# Maximum shift of a host atom and gap between filled and empty levels of point defects in crystals that contain oxygen

Listed are 9 point defects in crystals that contain oxygen. For each, maximum shift of a host atom and gap between filled and empty levels were calculated with r2SCAN, using VASP.

\begin{tabular}{lrrrr}
\hline
crystal & crystal structure & defect & max. shift of a host atom (Å) & gap between filled and empty levels (eV) \\
\hline
La2LuY3O9 & P3m1 & Y vacancy (site 3 of 3), cell of 44 atoms & 0.796 & 0.0 \\
Sr2PdO3 & Immm & Sr interstitial, cell of 31 atoms & 0.603 & 0.1 \\
Sc4S3O3 & R32 & Sc interstitial, cell of 31 atoms & 0.562 & 0.0 \\
ScAl2BiO6 & R3 & Al vacancy (site 2 of 2), cell of 39 atoms & 0.298 & 0.0 \\
Mg4SiGeO8 & P3m1 & O vacancy (site 4 of 4), cell of 27 atoms & 0.267 & 3.4 \\
ZnCdO2 & P3m1 & Cd-on-Zn antisite (site 2 of 2), cell of 32 atoms & 0.185 & 0.2 \\
GeSnO4 & Pnc2 & Ge-on-Sn antisite, cell of 24 atoms & 0.146 & 1.8 \\
SiGeO4 & Pnc2 & Si-on-Ge antisite, cell of 24 atoms & 0.081 & 4.3 \\
Ba2TiSnO6 & Fm-3m & Sn-on-Ti antisite, cell of 40 atoms & 0.053 & 3.1 \\
\hline
\end{tabular}

The data show a general tendency for gap between filled and empty levels to fall as maximum shift of a host atom rises. The Sr interstitial in Sr2PdO3 and the Al vacancy in ScAl2BiO6 do not follow this tendency. The maximum shift of a host atom of the Sr interstitial in Sr2PdO3 is larger (0.603 Å vs. 0.298 Å), yet its gap between filled and empty levels is larger than that of the Al vacancy in ScAl2BiO6 (0.1 eV vs. 0.0 eV).